C-axis phonon-limited electron mobility at 300 K and formation energy of crystals that contain gallium

Values for c-axis phonon-limited electron mobility at 300 K and formation energy of 11 crystals that contain gallium come from PBEsol calculations run in Quantum ESPRESSO 7.5. Mobilities combine HSE06 bands (VASP) with GGA electron–phonon couplings (Quantum ESPRESSO).

| crystal | c-axis phonon-limited electron mobility at 300 K (cm²/(V s)) | formation energy (eV/atom) |
|---|---|---|
| GaAlAs2 (P-4m2) | 1443.6 | -0.370 |
| AlGa2BN4 (P-42m) | 931.5 | -0.819 |
| GaAl3N4 (P-4m2) | 630.7 | -1.277 |
| GaBP2 (R3m) | 556.5 | -0.161 |
| ScGaIn2N4 (R-3m) | 532.0 | -0.458 |
| ScGaN2 (P-4m2) | 476.1 | -1.083 |
| Al2GaBN4 (I-42m) | 400.1 | -1.096 |
| Sc2AlGaN4 (R3m) | 230.0 | -1.384 |
| GaBSbP (P3m1) | 153.7 | -0.019 |
| GaP (wurtzite) | 119.9 | -0.399 |
| GaB2PN2 (I-4m2) | 26.4 | -0.399 |

At 1443.6 cm²/(V s), the c-axis phonon-limited electron mobility at 300 K of GaAlAs2 is the highest here. The c-axis phonon-limited electron mobility at 300 K of GaB2PN2, 26.4 cm²/(V s), is the lowest. Here the formation energy and the c-axis phonon-limited electron mobility at 300 K look unrelated. For the 4 entries that contain phosphorus, the c-axis phonon-limited electron mobility at 300 K averages 214.1 cm²/(V s). The remaining ones average 663.4 cm²/(V s).